The volume per atom and elastic constant C12 shown here for 8 crystals of space group P4/nmm are calculated values. UPET 0.3.1 was used, with PET-OMAD-S as the method.

| crystal | volume per atom (Å³) | C12 (GPa) |
|---|---|---|
| LaAuSb2 | 25.266 | 52.02 |
| NaMgSb | 26.962 | 8.43 |
| ScCuAs2 | 16.357 | 72.90 |
| TiPdGe | 15.429 | 141.36 |
| WS3 | 28.468 | 58.84 |
| VPdGe | 14.397 | 187.72 |
| TiAgSi2 | 14.837 | 143.27 |
| HfPdGe | 17.648 | 94.11 |

The volume per atom of WS3, 28.468 Å³, is the largest value in the table. At the other end, 14.397 Å³ is obtained for VPdGe. In general, the elastic constant C12 is lower where the volume per atom is larger.

WS3 and LaAuSb2 go against this. Although the volume per atom of WS3 (28.468 Å³) is larger than that of LaAuSb2 (25.266 Å³), a higher elastic constant C12 is obtained for WS3: 58.84 GPa against 52.02 GPa. Averaged over the 3 crystals that contain germanium, the volume per atom is 15.825 Å³. For the remaining crystals, the average is 22.378 Å³.